Computed band gaps of crystals of space group Cm

Using GPAW 26.7.0 with SCAN, I obtained band gaps for 6 crystals of space group Cm. These are listed in the table. The geometries had been relaxed with r2SCAN+D3(BJ) before I ran these calculations. The mean atomic mass is given by the formula and was not part of the calculations.

| crystal | mean atomic mass (u) | band gap (eV) |
|---|---|---|
| Al2SeS | 41.25 | 1.77 |
| Ga4Se3S | 68.48 | 1.51 |
| Ga2In2SeS3 | 68.03 | 1.32 |
| In2SeS | 85.17 | 1.40 |
| WMoTe2S2 | 99.85 | 1.03 |
| W4Se7S | 110.02 | 1.18 |

As a rule, the mean atomic mass is lower where the band gap is larger, though not in every case. Ga4Se3S and Ga2In2SeS3 are an exception. Ga4Se3S has the larger band gap (1.51 eV against 1.32 eV). Yet its mean atomic mass is higher, at 68.48 u against 68.03 u. The largest value of band gap in this set, 1.77 eV, is that of Al2SeS. The smallest, 1.03 eV, is that of WMoTe2S2.